Mean nearest-neighbour distance and band gap of crystals of space group P-3m1

The mean nearest-neighbour distance and band gap in this table come from vdW-DF-cx calculations in SIESTA 5.4.2 and cover 7 crystals of space group P-3m1. I took the mean atomic mass straight from the formula, not from the calculations.

| crystal | mean nearest-neighbour distance (Å) | mean atomic mass (u) | band gap (eV) |
|---|---|---|---|
| WTeSe | 2.630 | 130.14 | 0.590 |
| ZnCd2Te3 | 2.953 | 112.17 | 0.000 |
| HfTa2SiC2 | 2.287 | 98.75 | 0.000 |
| LiSbTe2 | 3.013 | 95.97 | 0.644 |
| Al2TeSe | 2.569 | 65.13 | 0.929 |
| AlGaCu2O4 | 1.889 | 35.97 | 1.307 |
| K2GeF6 | 2.075 | 29.42 | 5.599 |

As a rule, the larger the band gap, the lower the mean atomic mass, although the trend is not strict. WTeSe does not fit the trend. Compared with HfTa2SiC2, its band gap is larger (0.590 eV against 0.000 eV), while its mean atomic mass is higher (130.14 u against 98.75 u).